Here are 16 films with (10-10) faces. We calculated their surface energy, density of states near the Fermi level and work function with PBEsol, using CP2K.

| crystal | crystal structure | film | surface energy (J/m²) | DOS within 0.2 eV of the Fermi level (states/eV per atom) | work function (eV) |
|---|---|---|---|---|---|
| Sr(10-10) | hcp | 10.9 Å | 0.411 | 1.33 | 2.515 |
| TiTaC2(10-10) | R-3m | 3.6 Å | 3.332 | 0.37 | 3.855 |
| Hf2S(10-10) | P6_3/mmc | 5.8 Å | 2.250 | 1.21 | 4.025 |
| ZrNbC2(10-10) | R-3m | 5.6 Å | 3.765 | 0.53 | 4.034 |
| HfTi2N3(10-10) | P-3m1 | 10.6 Å | 2.908 | 0.45 | 4.108 |
| FeGe(10-10) | P6/mmm | 7.1 Å | 1.631 | 0.78 | 4.234 |
| NbW2(10-10) | P-3m1 | 7.8 Å | 3.704 | 0.88 | 4.349 |
| RhB(10-10) | NiAs type | 8.7 Å | 2.797 | 0.22 | 4.495 |
| Ag(10-10) | P6_3/mmc | 9.9 Å | 1.066 | 0.28 | 4.554 |
| WB2(10-10) | P6_3/mmc | 7.6 Å | 3.615 | 0.29 | 4.557 |
| HfTa2C3(10-10) | P-3m1 | 11.0 Å | 4.185 | 0.28 | 4.562 |
| FePd(10-10) | NiAs type | 4.6 Å | 1.791 | 0.65 | 4.846 |
| NbSiC2(10-10) | P6_3mc | 13.9 Å | 1.642 | 0.27 | 4.875 |
| Au5Sn(10-10) | R32 | 8.8 Å | 0.956 | 0.29 | 4.982 |
| VP(10-10) | NiAs type | 8.0 Å | 1.954 | 0.91 | 5.024 |
| Pd(10-10) | P6_3/mmc | 9.5 Å | 1.793 | 2.14 | 5.330 |

For the surface energy, the two ends are HfTa2C3(10-10) at 4.185 J/m² and Sr(10-10) at 0.411 J/m². Sort by the surface energy and look at the work function. It jumps around. No clear relation. Now group them. Crystals that contain carbon: 4 of them, mean surface energy 3.231 J/m². All the others: mean surface energy 2.073 J/m².